## Crystals that contain zirconium: effective hole mass, minimum direct gap and effective electron mass

The rows hold 12 crystals that contain zirconium. Their effective hole mass, minimum direct gap and effective electron mass are calculated values, obtained with PBEsol in SIESTA 5.4.2. Before these calculations, each structure was relaxed with r2SCAN. The mean atomic masses need no calculation. The formulas fix them.

<table>
<tr><th>crystal</th><th>structure</th><th>hole mass (mₑ)</th><th>minimum direct gap (eV)</th><th>mean atomic mass (u)</th><th>electron mass (mₑ)</th></tr>
<tr><td>ZrHf2SnS8</td><td>I-42m</td><td>0.57</td><td>1.12</td><td>69</td><td>0.512</td></tr>
<tr><td>ZrTiPb2O6</td><td>P4/mmm</td><td>0.44</td><td>2.18</td><td>65</td><td>0.270</td></tr>
<tr><td>ZrHf2O6</td><td>P-3m1</td><td>0.70</td><td>3.59</td><td>60</td><td>0.985</td></tr>
<tr><td>ZrHfO4</td><td>Pmmm</td><td>1.96</td><td>3.43</td><td>56</td><td>0.742</td></tr>
<tr><td>ZrHfO4</td><td>R-3m</td><td>0.70</td><td>3.54</td><td>56</td><td>0.847</td></tr>
<tr><td>Sr2Zr3SnO9</td><td>P4/mmm</td><td>1.62</td><td>2.82</td><td>47</td><td>0.883</td></tr>
<tr><td>BaZrGa2O6</td><td>P4/mmm</td><td>1.15</td><td>2.17</td><td>46</td><td>0.603</td></tr>
<tr><td>Zr2SiSnO8</td><td>Pmmm</td><td>2.22</td><td>1.40</td><td>38</td><td>0.490</td></tr>
<tr><td>BaZrAl2O6</td><td>P4/mmm</td><td>0.79</td><td>2.05</td><td>38</td><td>0.582</td></tr>
<tr><td>ZrTiO4</td><td>P2/c</td><td>1.49</td><td>3.32</td><td>34</td><td>1.832</td></tr>
<tr><td>Zr3Si3N8</td><td>C2</td><td>1.45</td><td>1.50</td><td>34</td><td>0.669</td></tr>
<tr><td>ZrSiO4</td><td>Pmmm</td><td>2.29</td><td>1.19</td><td>31</td><td>0.621</td></tr>
</table>

Where the effective electron mass is larger, the minimum direct gap is mostly larger too. Compare ZrSiO4 with ZrTiPb2O6. The effective electron mass is 0.621 mₑ for ZrSiO4 and 0.270 mₑ for ZrTiPb2O6. The minimum direct gap is 1.19 eV and 2.18 eV. So ZrSiO4 has the larger effective electron mass and yet the smaller minimum direct gap. The minimum direct gap of ZrHf2O6 is the largest here, at 3.59 eV. That of ZrHf2SnS8 is the smallest, at 1.12 eV. The mean minimum direct gap is 1.36 eV for the 3 crystals that contain silicon, and 2.69 eV for the rest.